### Results for crystals that contain oxygen: band gaps

Calculated band gaps are given for 15 crystals that contain oxygen. The calculations used r2SCAN+D3(BJ) and were run in VASP 6.6.1. Geometry relaxation had been carried out with r2SCAN and was not repeated here. The mean atomic mass is not a calculated quantity. It follows directly from the chemical formula.

| crystal | structure | band gap (eV) | mean atomic mass (u) |
|---|---|---|---|
| HgGeSnO | R3m | 0.00 | 102 |
| LuPb2AsO6 | P4/mmm | 0.00 | 76 |
| HgGeO3 | R32 | 0.00 | 64 |
| ZnSnO2 | R3m | 0.00 | 54 |
| CuSnO2 | P2_1/m | 0.00 | 54 |
| SrSnO3 | I4/mcm | 2.51 | 51 |
| SnO2 | P6_3/mmc | 2.34 | 50 |
| SiGe2Sn3O12 | P2 | 2.94 | 40 |
| GeO2 | P4_12_12 | 4.15 | 35 |
| MgCuO2 | P4/mmm | 0.00 | 30 |
| MgSi2SnO6 | C2/c | 3.64 | 30 |
| Si3SnO8 | C2/m | 4.38 | 28 |
| Na4CuO3 | Cc | 0.94 | 25 |
| MgO | rock salt | 5.73 | 20 |
| SiO2 | P3_221 | 6.59 | 20 |

A mean band gap of 4.39 eV is found for the 4 crystals that contain silicon, and one of 1.42 eV for the rest. Crystals with a higher mean atomic mass tend to have a smaller band gap, though not in every case.

SrSnO3 and MgCuO2 do not follow this tendency. SrSnO3 has the higher mean atomic mass (51 u against 30 u), but its band gap (2.51 eV) is larger than that of MgCuO2 (0.00 eV). A further exception is GeO2. Its mean atomic mass is higher than that of Na4CuO3 (35 u against 25 u), yet its band gap is larger (4.15 eV against 0.94 eV).